# Calculated surface energy and minimum direct gap for films that contain platinum

For 9 films that contain platinum, surface energy and minimum direct gap were computed with PBEsol, using Quantum ESPRESSO 7.5, and are collected below.

```
crystal            crystal structure    film  surface energy (J/m²)  minimum direct gap (eV)
PtTeS(11-20)                    P3m1   3.8 Å                  0.640                      0.9
Hf2NiPtSn2(11-20)                R3m   4.4 Å                  1.834                      0.3
PdPtTe2(11-20)                   R3m   4.0 Å                  0.636                      0.4
Cs2PtH6(110)                   Fm-3m  12.5 Å                  0.169                      3.8
PtGeSe(100)                   Pca2_1   6.0 Å                  0.705                      1.3
PdPtSe4(001)                  P2_1/c   8.9 Å                  0.602                      0.5
K2PtCl6(110)                   Fm-3m  13.7 Å                  0.107                      1.7
PtSnS4(110)                     Imma  10.2 Å                  0.607                      0.6
Li2PtF6(001)                P4_2/mnm  13.7 Å                  0.328                      2.3
```

As a rule, though with exceptions, the surface energy is lower in crystals whose minimum direct gap is larger. An exception is PtGeSe(100) against PdPtSe4(001). Its minimum direct gap is larger (1.3 eV against 0.5 eV), yet its surface energy is higher (0.705 J/m² against 0.602 J/m²). At the top of the range sits Cs2PtH6(110), with a minimum direct gap of 3.8 eV. Hf2NiPtSn2(11-20) is at the bottom with 0.3 eV.